The table below lists the mean nearest-neighbour distance and formation energy of 12 crystals of two elements, calculated with PBE+D3(BJ) in CP2K 2026.2. Unlike the other columns, the mean atomic mass comes from the chemical formula, not from the calculations.

```
crystal    structure  mean nearest-neighbour distance (Å)  mean atomic mass (u)  formation energy (eV/atom)
Al2O3           R-3c                               1.8608                 20.39                       -3.09
GeC         P6_3/mmc                               1.8642                 42.32                        0.94
MgO         wurtzite                               1.9936                 20.15                       -2.59
SnC      zinc blende                               2.1981                 65.36                        0.81
GaS            P-6m2                               2.3468                 50.89                       -0.77
Li3Ag         I4/mmm                               2.7579                 32.17                       -0.16
LaAs2           Cmce                               2.7587                 96.25                       -1.04
Ba3C        P6_3/mcm                               2.8091                106.00                        0.37
LaAl2           Cmmm                               2.9315                 64.29                       -0.30
Al3In         I4/mmm                               2.9582                 48.94                        0.17
LiPb            Fdd2                               2.9749                107.07                       -0.23
LaSn2           Cmce                               3.1811                125.44                       -0.58
```

Knowing the mean atomic mass of a crystal here tells you little about its formation energy. Start with the extremes: the formation energy is highest for GeC, at 0.94 eV/atom, and lowest for Al2O3, at -3.09 eV/atom.